## Computed maximum zone-centre phonon frequency without LO shift, density of states near the Fermi level, mean nearest-neighbour distance and density for crystals that contain platinum

Using CP2K with PBE, the maximum zone-centre phonon frequency without LO shift, density of states near the Fermi level, mean nearest-neighbour distance and density were computed for 7 crystals that contain platinum. The table below summarises the results.

| crystal | max. phonon at Γ, no LO shift (cm⁻¹) | DOS within 0.2 eV of the Fermi level (states/eV per atom) | mean nearest-neighbour distance (Å) | density (g/cm³) |
|---|---|---|---|---|
| PtSi (P4/nmm) | 381.28 | 0.14 | 2.44 | 12.504 |
| Al3Pt2 (P-3m1) | 348.97 | 0.18 | 2.53 | 9.615 |
| LiGaInPt (F-43m) | 293.63 | 0.24 | 2.79 | 9.596 |
| Al2CuPt (P-3m1) | 262.43 | 0.41 | 2.56 | 7.847 |
| AlCuPt (half-Heusler) | 258.76 | 0.42 | 2.50 | 9.857 |
| PtMo (P4/mmm) | 184.83 | 0.90 | 2.73 | 15.588 |
| CuPt3 (Pmmm) | 218.61 | 1.40 | 2.72 | 18.043 |

Crystals with a higher maximum zone-centre phonon frequency without LO shift tended to have a lower density of states near the Fermi level. This tendency did not hold for CuPt3 and PtMo. Although CuPt3 had the higher maximum zone-centre phonon frequency without LO shift (218.61 cm⁻¹ against 184.83 cm⁻¹), its density of states near the Fermi level of 1.40 states/eV per atom was higher than the 0.90 states/eV per atom of PtMo. Of the crystals in the table, PtSi had the highest maximum zone-centre phonon frequency without LO shift, at 381.28 cm⁻¹, and PtMo the lowest, at 184.83 cm⁻¹. With PBE, calculated volumes generally exceed measured ones by a small amount, so the densities come out somewhat low.